Density of states near the Fermi level and maximum atomic spin moment for point defects in crystals that contain cobalt

The table lists density of states near the Fermi level and maximum atomic spin moment for 12 point defects in crystals that contain cobalt, calculated with LDA in SIESTA 5.4.2. All crystal structures had first been relaxed with PBE.

| crystal | crystal structure | defect | DOS within 0.4 eV of the Fermi level (states/eV per atom) | max. spin moment of an atom (μB) |
|---|---|---|---|---|
| Co2NiRh | Pmm2 | 25% Ru | 1.46 | 1.59 |
| NbCo2 | cubic Laves | Nb-on-Co antisite, cell of 24 atoms | 1.45 | 0.00 |
| FeCoNiPt | Pmmm | 25% Au, −1% biaxial strain in the (001) plane | 0.91 | 2.89 |
| TiCrCo4 | F-43m | Ti-on-Co antisite, cell of 24 atoms | 1.59 | 2.29 |
| Al2CoCu | P4/mmm | Cu-on-Co antisite, cell of 32 atoms | 0.41 | 0.00 |
| TaCo2 | cubic Laves | Zr-doped, cell of 24 atoms | 1.45 | 0.00 |
| Co2NiCu3 | P-3m1 | 25% Pd | 0.86 | 1.61 |
| CoNiF4 | Cmmm | Cr-doped, cell of 24 atoms | 0.77 | 2.91 |
| Co6WMo | P-6m2 | 16.7% Ni | 0.96 | 0.00 |
| BaCo2As2 | I4/mmm | 25% Zn | 0.87 | 0.48 |
| Fe2CoNi | Pmmm | 25% Pt | 1.08 | 2.63 |
| Co3Ni2Pt2 | I4/mmm | 25% Ag | 1.36 | 1.72 |

Co2NiRh with 25% Ru and Co2NiCu3 with 25% Pd have nearly the same maximum atomic spin moment (1.59 μB and 1.61 μB) but clearly different densities of states near the Fermi level (1.46 states/eV per atom and 0.86 states/eV per atom). The density of states near the Fermi level does not follow the maximum atomic spin moment in any clear way. The 6 crystals that contain nickel have a mean maximum atomic spin moment of 2.23 μB. The others average 0.46 μB.